The maximum atomic spin moment and gap between filled and empty levels given here for 7 gallium vacancies in crystals that contain sulfur are results of PBE calculations run in VASP 6.6.1.

| crystal | crystal structure | defect | max. spin moment of an atom (μB) | gap between filled and empty levels (eV) |
|---|---|---|---|---|
| Ga2SeS | – | Ga vacancy (next to 1 Ga and 3 Se), sheet, cell of 35 atoms | 0.19 | 0.124 |
| CsGaS2 | C2/c | Ga vacancy, cell of 31 atoms | 0.23 | 0.038 |
| AlGaS3 | C2/m | Ga vacancy, cell of 29 atoms | 0.30 | 0.150 |
| Ga2NiS4 | – | Ga vacancy, sheet, cell of 27 atoms | 0.97 | 0.000 |
| AlGa3S6 | Cm | Ga vacancy (site 3 of 3), cell of 29 atoms | 0.22 | 0.072 |
| GaS | – | Ga vacancy, sheet, cell of 35 atoms | 0.16 | 0.000 |
| MnGa2S4 | I-4 | Ga vacancy (site 1 of 2), cell of 34 atoms | 4.21 | 0.000 |

The table shows no clear relation between the maximum atomic spin moment and the gap between filled and empty levels.